Calculated data: volume per atom, Fermi velocity and formation energy of 7 crystals of space group P6/mmm. Method: SCAN. Program: VASP 6.6.1.

```
crystal	volume per atom (Å³)	mean Fermi velocity (×10⁵ m/s)	formation energy (eV/atom)
SnSb	27.85	14.3	0.103
ScP2	16.79	8.8	-0.505
HfSi2	15.90	8.0	-0.075
MoB2	8.71	6.8	-0.230
ScC2	8.42	6.8	0.399
ScB2	9.99	6.3	-0.878
VB2	7.72	5.1	-0.734
```

Volume per atom and Fermi velocity tend to rise together. Where the volume per atom is larger, the Fermi velocity is mostly higher. ScB2 goes against this: its volume per atom is larger than that of ScC2 (9.99 Å³ against 8.42 Å³), yet its Fermi velocity is lower (6.3 ×10⁵ m/s against 6.8 ×10⁵ m/s). The 3 crystals that contain boron have a mean volume per atom of 8.81 Å³. The others have a mean volume per atom of 17.24 Å³. The largest volume per atom is that of SnSb, at 27.85 Å³. The smallest volume per atom is that of VB2, at 7.72 Å³.